The table below lists density and volume per atom for 9 crystals of space group Pmm2 that contain tin, all calculated with r2SCAN in VASP.

| crystal | density (g/cm³) | volume per atom (Å³) |
|---|---|---|
| Sn2SeS | 5.44 | 26.597 |
| SiGe2Sn | 4.86 | 24.938 |
| Si3Sn4C | 4.92 | 24.073 |
| Si2Ge3SnPbC | 5.67 | 22.386 |
| Si2Ge3Sn2C | 5.10 | 21.294 |
| In2AgAu4Sn | 12.48 | 20.687 |
| In2CoAu4Sn | 12.57 | 19.736 |
| BaSn2PbO6 | 8.06 | 13.973 |
| AlNi2Cu3AgSn | 8.75 | 13.319 |

In most cases a larger volume per atom goes along with a lower density. Sn2SeS goes against this: its volume per atom is larger than that of Si3Sn4C (26.597 Å³ against 24.073 Å³), yet its density is higher (5.44 g/cm³ against 4.92 g/cm³). The higher density of Sn2SeS comes entirely from heavier atoms. Its mean atomic mass is 87.1 u, against 71.4 u for Si3Sn4C, which more than makes up for its larger volume per atom. In2AgAu4Sn and BaSn2PbO6 do not follow the trend either. The volume per atom of In2AgAu4Sn is larger (20.687 Å³ versus 13.973 Å³), while its density is higher (12.48 g/cm³ versus 8.06 g/cm³ for BaSn2PbO6). BaSn2PbO6 packs its atoms more tightly, but In2AgAu4Sn is still denser. Its atoms average 155.5 u, while those of BaSn2PbO6 average 67.8 u. For volume per atom, the mean is 23.173 Å³ across the 4 crystals that contain silicon and 18.862 Å³ across the others. Of all the crystals listed, Sn2SeS has the largest volume per atom (26.597 Å³) and AlNi2Cu3AgSn the smallest (13.319 Å³).